Calculations with TPSS in VASP supplied the mean nearest-neighbour distance, density and maximum atomic spin moment of the 7 crystals of the CsCl type shown in the table. The mean atomic mass is not a calculated result but follows directly from the chemical formula.

| crystal | mean nearest-neighbour distance (Å) | mean atomic mass (u) | density (g/cm³) | max. spin moment of an atom (μB) |
|---|---|---|---|---|
| BeCo | 2.230 | 34.0 | 6.6 | 0.348 |
| TiCo | 2.564 | 53.4 | 6.8 | 0.997 |
| MnCo | 2.448 | 56.9 | 8.4 | 2.804 |
| FeCo | 2.440 | 57.4 | 8.5 | 2.770 |
| CoRu | 2.517 | 80.0 | 10.8 | 1.465 |
| TiAu | 2.816 | 122.4 | 11.8 | 0.744 |
| IrRu | 2.667 | 146.6 | 16.7 | 0.960 |

Every crystal holds the same position whether the table is sorted by density or by mean atomic mass.